## Table of electron affinity, minimum direct gap and ionisation energy for films with (11-20) faces

For 19 films with (11-20) faces, this entry gives electron affinity, minimum direct gap and ionisation energy as obtained from PBEsol calculations in Quantum ESPRESSO 7.5.

```json
[
  {"crystal": "Ge2SnSe2S(11-20)", "crystal structure": "P3m1", "film": "7.9 Å", "electron affinity (eV)": 4.015, "minimum direct gap (eV)": 0.896, "ionisation energy (eV)": 4.8},
  {"crystal": "CdHg4Te5(11-20)", "crystal structure": "R3m", "film": "6.9 Å", "electron affinity (eV)": 4.106, "minimum direct gap (eV)": 0.843, "ionisation energy (eV)": 4.9},
  {"crystal": "ScInO3(11-20)", "crystal structure": "P3m1", "film": "11.8 Å", "electron affinity (eV)": 3.073, "minimum direct gap (eV)": 2.188, "ionisation energy (eV)": 5.2},
  {"crystal": "GaAlN2(11-20)", "crystal structure": "–", "film": "8 Å, Ga at the surface", "electron affinity (eV)": 3.611, "minimum direct gap (eV)": 2.152, "ionisation energy (eV)": 5.8},
  {"crystal": "MgZnO2(11-20)", "crystal structure": "–", "film": "8 Å, Zn at the surface", "electron affinity (eV)": 3.592, "minimum direct gap (eV)": 2.047, "ionisation energy (eV)": 5.5},
  {"crystal": "BeO(11-20)", "crystal structure": "wurtzite", "film": "13.5 Å", "electron affinity (eV)": 1.285, "minimum direct gap (eV)": 6.083, "ionisation energy (eV)": 7.4},
  {"crystal": "Cd4HgSe4S(11-20)", "crystal structure": "R3m", "film": "4.3 Å", "electron affinity (eV)": 3.942, "minimum direct gap (eV)": 1.702, "ionisation energy (eV)": 5.6},
  {"crystal": "AlSb(11-20)", "crystal structure": "wurtzite", "film": "13.1 Å", "electron affinity (eV)": 3.926, "minimum direct gap (eV)": 1.155, "ionisation energy (eV)": 4.9},
  {"crystal": "ZrZnO3(11-20)", "crystal structure": "R3c", "film": "7.9 Å", "electron affinity (eV)": 3.281, "minimum direct gap (eV)": 3.229, "ionisation energy (eV)": 6.5},
  {"crystal": "La2MgTiO6(11-20)", "crystal structure": "R-3", "film": "11.1 Å", "electron affinity (eV)": 2.869, "minimum direct gap (eV)": 3.246, "ionisation energy (eV)": 6.1},
  {"crystal": "MgCd3Te2S2(11-20)", "crystal structure": "R3m", "film": "6.5 Å", "electron affinity (eV)": 3.904, "minimum direct gap (eV)": 1.682, "ionisation energy (eV)": 5.6},
  {"crystal": "CsBrF6(11-20)", "crystal structure": "R-3", "film": "11.9 Å", "electron affinity (eV)": 4.411, "minimum direct gap (eV)": 3.850, "ionisation energy (eV)": 8.3},
  {"crystal": "In2PN(11-20)", "crystal structure": "P3m1", "film": "3.8 Å", "electron affinity (eV)": 3.811, "minimum direct gap (eV)": 1.710, "ionisation energy (eV)": 5.4},
  {"crystal": "LiGaO2(11-20)", "crystal structure": "R-3m", "film": "5.8 Å", "electron affinity (eV)": 3.485, "minimum direct gap (eV)": 2.571, "ionisation energy (eV)": 6.1},
  {"crystal": "AlGaInN3(11-20)", "crystal structure": "P3m1", "film": "4.9 Å", "electron affinity (eV)": 4.378, "minimum direct gap (eV)": 0.865, "ionisation energy (eV)": 5.2},
  {"crystal": "Mg2Zn3S5(11-20)", "crystal structure": "R3m", "film": "7.7 Å", "electron affinity (eV)": 3.414, "minimum direct gap (eV)": 2.753, "ionisation energy (eV)": 6.2},
  {"crystal": "InAlN2(11-20)", "crystal structure": "–", "film": "8 Å, In at the surface", "electron affinity (eV)": 4.335, "minimum direct gap (eV)": 1.020, "ionisation energy (eV)": 5.4},
  {"crystal": "Zn3SeS2(11-20)", "crystal structure": "R3m", "film": "5.8 Å", "electron affinity (eV)": 3.526, "minimum direct gap (eV)": 2.513, "ionisation energy (eV)": 6.0},
  {"crystal": "LaSeF(11-20)", "crystal structure": "P6_3/mmc", "film": "8.4 Å", "electron affinity (eV)": 2.996, "minimum direct gap (eV)": 1.977, "ionisation energy (eV)": 5.0}
]
```

Between Ge2SnSe2S(11-20), at 4.8 eV, and CsBrF6(11-20), at 8.3 eV, lie all other ionisation energies of the table. Crystals with a higher ionisation energy tend to have a larger minimum direct gap as well. Cd4HgSe4S(11-20) runs against this tendency: its ionisation energy of 5.6 eV is higher than that of ScInO3(11-20) (5.2 eV), yet its minimum direct gap, 1.702 eV, is smaller than the 2.188 eV of ScInO3(11-20). A further exception is InAlN2(11-20): its ionisation energy of 5.4 eV is higher than the 5.0 eV of LaSeF(11-20), yet its minimum direct gap of 1.020 eV is smaller than that of LaSeF(11-20) (1.977 eV).